The following table brings together 10 crystals of space group C2/m, with effective hole mass and mean nearest-neighbour distance for each, as calculated with LDA in the program GPAW 26.7.0.

```
crystal     hole mass (mₑ)  mean nearest-neighbour distance (Å)
BaMg2BiAs            0.174                                 2.86
SrCaMg4Sb4           0.215                                 2.89
Ba3SrLi4P4           0.219                                 2.77
BaSr3Li4P4           0.238                                 2.72
Na3LuY2S6            0.503                                 2.70
Si3SnO8              1.286                                 1.80
Ge3SnO8              1.297                                 1.90
SiGeSn2O8            1.318                                 1.85
Li2HF                1.370                                 1.97
Hf2SiGeO8            1.676                                 1.86
```

The largest effective hole mass in the table belongs to Hf2SiGeO8, at 1.676 mₑ, while BaMg2BiAs sits at the other end with 0.174 mₑ. The effective hole mass and the mean nearest-neighbour distance tend to pull in opposite directions: where the effective hole mass is larger, the mean nearest-neighbour distance is usually smaller. The comparison between Li2HF and Si3SnO8 breaks the pattern. The effective hole mass is 1.370 mₑ for Li2HF and 1.286 mₑ for Si3SnO8, but the mean nearest-neighbour distance of Li2HF, 1.97 Å, is larger than the 1.80 Å found for Si3SnO8. Taken as a group, the 4 crystals that contain oxygen reach an average effective hole mass of 1.394 mₑ, whereas the rest average 0.453 mₑ.